The table below holds 6 crystals of space group P6_3/mmc that contain nickel. Its columns give the density, lattice parameter a and formation energy. The values come from calculations with LDA in GPAW.

\begin{tabular}{lrrr}
\hline
crystal & density (g/cm³) & a (Å) & formation energy (eV/atom) \\
\hline
InNi2 & 9.932 & 4.1978 & -0.08 \\
Ni2Sn & 10.068 & 4.1819 & -0.22 \\
Ni2Ge & 9.486 & 3.9340 & -0.35 \\
Ni2Si & 7.771 & 3.8374 & -0.59 \\
NiO2 & 4.852 & 2.7601 & -0.97 \\
YNiO3 & 5.704 & 3.4594 & -2.43 \\
\hline
\end{tabular}

Crystals with a higher density mostly have a larger lattice parameter a as well. This is a tendency, not a strict rule. One exception is Ni2Sn against InNi2. Ni2Sn has the higher density (10.068 g/cm³ against 9.932 g/cm³). Yet its lattice parameter a is smaller: 4.1819 Å against 4.1978 Å. InNi2 has the largest lattice parameter a here, 4.1978 Å. NiO2 has the smallest, 2.7601 Å.